Calculations with rev-vdW-DF2 in VASP supply the maximum atomic spin moment and distance to the site's neighbours of 10 point defects in crystals that contain chlorine, which the following table sets side by side.

```
crystal  crystal structure                                            defect  max. spin moment of an atom (μB)  mean distance to neighbours (Å)
TiCl3             P6_3/mcm                        Mn-doped, cell of 24 atoms                              4.26                             2.49
CrCl3                  R-3                        Cd-doped, cell of 32 atoms                              2.82                             2.60
BeCl2                 Ibam                                            25% Te                              0.46                             2.44
SnCl2                 Pnma                        Sb-doped, cell of 24 atoms                              0.33                             3.12
AlClO                 Pmmn                         P-doped, cell of 24 atoms                              0.29                             2.40
VClO                  Pmmn                                          12.5% Co                              2.35                             2.23
NiCl2                 R-3m  7.14% Se, −2% biaxial strain in the (0001) plane                              1.41                             2.38
NbCl3O             P-42_1m                                           12.5% N                              0.43                             1.92
CdCl2                 R-3m                        Ga-doped, cell of 36 atoms                              0.39                             2.64
MgZnCl4              P-4m2                                          6.25% Se                              0.52                             2.41
```

No crystal here has a distance to the site's neighbours above that of Sb-doped SnCl2, 3.12 Å, and none falls below that of NbCl3O with 12.5% N, 1.92 Å. This set of crystals reveals no clear connection between the maximum atomic spin moment and the distance to the site's neighbours. On average, the distance to the site's neighbours comes to 2.18 Å for the 3 crystals that contain oxygen and to 2.58 Å for the rest.